Crystals of space group P4/mmm that contain ruthenium, density of states near the Fermi level and Fermi velocity

Here are 6 crystals of space group P4/mmm that contain ruthenium. Their density of states near the Fermi level and Fermi velocity were calculated with LDA in Quantum ESPRESSO. Relaxation was done separately, with PBE. Mean atomic masses are from the formulas, not from the runs.

| crystal | DOS within 0.2 eV of the Fermi level (states/eV per atom) | mean Fermi velocity (×10⁵ m/s) | mean atomic mass (u) |
|---|---|---|---|
| ZrRu2Mo | 1.2 | 3.064 | 97.33 |
| ZrRu2W | 1.0 | 3.364 | 119.30 |
| NbRuN2 | 0.6 | 3.936 | 55.50 |
| NbAlRu2 | 0.3 | 4.371 | 80.51 |
| TaAlRu2 | 0.3 | 4.477 | 102.52 |
| ZrRuSi2 | 0.5 | 5.007 | 62.12 |

The highest Fermi velocity belongs to ZrRuSi2 (5.007 ×10⁵ m/s) and the lowest to ZrRu2Mo (3.064 ×10⁵ m/s). Crystals with a higher Fermi velocity mostly have a lower density of states near the Fermi level. One exception is ZrRuSi2. Its Fermi velocity is higher than that of NbAlRu2 (5.007 ×10⁵ m/s vs 4.371 ×10⁵ m/s), but its density of states near the Fermi level is higher (0.5 states/eV per atom vs 0.3 states/eV per atom).